### Films with (11-20) faces: calculated electron affinity and band gap

Here you find 6 films with (11-20) faces with their electron affinity and band gap, each calculated with HSE03 in VASP 6.6.1. A separate PBE relaxation fixed the crystal structures before this step.

\begin{tabular}{lrrrr}
\hline
crystal & crystal structure & film & electron affinity (eV) & band gap (eV) \\
\hline
Si3Sn(11-20) & P3m1 & 4.1 Å, H-capped & 2.6 & 3.2 \\
AlN(11-20) & wurtzite & 6.3 Å & 2.8 & 3.7 \\
TiSiC2(11-20) & P3m1 & 8.1 Å & 3.0 & 1.6 \\
SnPbSe2(11-20) & R-3m & 4.3 Å & 3.3 & 1.7 \\
GaInAs2(11-20) & P3m1 & 4.2 Å & 3.5 & 2.2 \\
SiC(11-20) & P-6m2 & 6.2 Å & 4.3 & 1.2 \\
\hline
\end{tabular}

- Of all entries, SiC(11-20) shows the largest electron affinity (4.3 eV) and Si3Sn(11-20) the smallest (2.6 eV).
- Sort the table by electron affinity, and the band gap mostly decreases along it.
- GaInAs2(11-20) and TiSiC2(11-20) go against the tendency. The electron affinity of GaInAs2(11-20) is larger (3.5 eV, compared with 3.0 eV), and still its band gap is larger: 2.2 eV compared with 1.6 eV.